Using SIESTA, we computed the volume per atom and band gap of 9 crystals of space group Cm that contain oxygen at the vdW-DF2 level. The results are listed in the table. The mean atomic mass listed in the table is not a calculated quantity but follows directly from the chemical formula.

```
crystal	mean atomic mass (u)	volume per atom (Å³)	band gap (eV)
MgZrO3	32.71	12.954	2.8
Mg3Zn5O8	32.99	13.528	1.8
CaZrO3	35.86	14.061	3.0
HfTi2GeO8	39.57	12.867	2.2
SrZrO3	45.37	16.124	3.4
Zr2HfGeO8	46.80	14.410	2.5
HfIn2SiO7	49.84	14.677	2.1
ZrTiPb2O6	64.95	15.001	2.8
ZrHfPb2O6	78.01	15.578	2.7
```

With a volume per atom of 16.124 Å³, SrZrO3 stands at the upper end of the range, while HfTi2GeO8, at 12.867 Å³, marks the lower end. The mean atomic mass and the volume per atom are positively correlated: where the mean atomic mass is higher, the volume per atom is usually larger too. This trend is not without exceptions. HfTi2GeO8 has a higher mean atomic mass than Mg3Zn5O8 (39.57 u against 32.99 u), yet its volume per atom is smaller (12.867 Å³ against 13.528 Å³). Each step down the group in the series MgZrO3 12.954 Å³, CaZrO3 14.061 Å³, SrZrO3 16.124 Å³ is accompanied by an increase in the volume per atom.